Calculated density, mean nearest-neighbour distance and formation energy of 17 crystals of space group P6_3mc. Method r2SCAN, program unnamed. Mean atomic mass follows from the formula, not from the calculations.

| crystal | density (g/cm³) | mean nearest-neighbour distance (Å) | formation energy (eV/atom) | mean atomic mass (u) |
|---|---|---|---|---|
| TiSiO4 | 1.893 | 1.6479 | -3.0932 | 23.3 |
| Zn2GeO3 | 5.116 | 1.9702 | -1.2439 | 41.9 |
| AlB3N4 | 3.436 | 1.6174 | -1.1596 | 14.4 |
| LaAuGe | 9.451 | 2.8031 | -0.9805 | 136.2 |
| ScAlAu | 8.105 | 2.6926 | -0.8085 | 89.6 |
| LiLaGe | 5.122 | 2.8247 | -0.7752 | 72.8 |
| ZrTaAlC | 8.264 | 2.3825 | -0.7104 | 77.8 |
| ErNbInC | 8.831 | 2.4730 | -0.6576 | 96.7 |
| CaCdGeP2 | 4.087 | 2.5880 | -0.5206 | 57.4 |
| MoN | 9.093 | 2.1419 | -0.5138 | 55.0 |
| Zn3PbTe4 | 5.809 | 2.7185 | -0.4287 | 114.2 |
| TaAlMoC | 9.528 | 2.2923 | -0.4020 | 79.0 |
| LaNbInC | 7.462 | 2.5254 | -0.3755 | 89.7 |
| LiZnGe | 4.942 | 2.5815 | -0.2046 | 48.3 |
| NbC | 6.190 | 2.0817 | -0.1571 | 52.5 |
| TaSiC2 | 7.873 | 1.9606 | -0.0079 | 58.3 |
| WC | 12.829 | 2.0035 | 0.4665 | 97.9 |

On the whole, the higher the mean atomic mass, the higher the density. For Zn3PbTe4 the mean atomic mass is higher than for MoN (114.2 u, 55.0 u), but the density is lower (5.809 g/cm³, 9.093 g/cm³).

Zn3PbTe4 has heavier atoms than MoN yet is less dense. The reason is the volume per atom, 32.7 Å³ against 10.0 Å³. Density is highest for WC (12.829 g/cm³) and lowest for TiSiO4 (1.893 g/cm³). The 7 crystals that contain carbon have a mean density of 8.711 g/cm³, the others 5.705 g/cm³.